A computational survey of band gap, volume per atom and minimum optical phonon frequency in crystals that contain oxygen

Using the unnamed code at the LDA+U level, we have calculated the band gap, volume per atom and minimum optical phonon frequency of 14 crystals that contain oxygen. The results are collected in the table below.

| crystal | structure | band gap (eV) | volume per atom (Å³) | min. optical phonon at Γ (cm⁻¹) |
|---|---|---|---|---|
| Li2O | Pn-3m | 2.8 | 11.25 | -115.32 |
| La2MgHfO6 | R-3 | 4.3 | 12.50 | -64.77 |
| La2MgTiO6 | R-3 | 3.6 | 11.66 | -53.45 |
| La2MgGeO6 | R-3 | 4.4 | 11.27 | 21.18 |
| YAuO2 | P6_3/mmc | 2.5 | 15.70 | 25.54 |
| YAgO2 | P6_3/mmc | 2.7 | 15.66 | 29.90 |
| YCuO2 | P6_3/mmc | 3.5 | 14.74 | 34.51 |
| La2MgSiO6 | R-3 | 3.9 | 10.62 | 37.41 |
| ZnSnO3 | R32 | 1.6 | 11.05 | 109.12 |
| ZrSiO4 | Cmmm | 1.4 | 10.05 | 129.02 |
| TiO2 | P4_2/mnm | 2.3 | 10.20 | 134.85 |
| SnSiO4 | Cmmm | 2.4 | 9.68 | 135.81 |
| TiSiO4 | Cmmm | 1.4 | 8.90 | 159.80 |
| SiGeO4 | Cmmm | 3.4 | 8.39 | 180.76 |

The highest minimum optical phonon frequency in the table belongs to SiGeO4 (180.76 cm⁻¹), and the lowest to Li2O (-115.32 cm⁻¹). On the whole, the data show an inverse tendency, with a lower minimum optical phonon frequency mostly found alongside a larger volume per atom. YAgO2 and Li2O run counter to this tendency. The volume per atom of YAgO2 (15.66 Å³) exceeds that of Li2O (11.25 Å³), whereas the minimum optical phonon frequency of YAgO2 (29.90 cm⁻¹) is higher than that of Li2O (-115.32 cm⁻¹). The 5 crystals that contain silicon have a mean minimum optical phonon frequency of 128.56 cm⁻¹, compared with 13.51 cm⁻¹ for the remainder. Negative entries in the phonon frequency table denote imaginary frequencies, indicating that the structure is not stable in this form.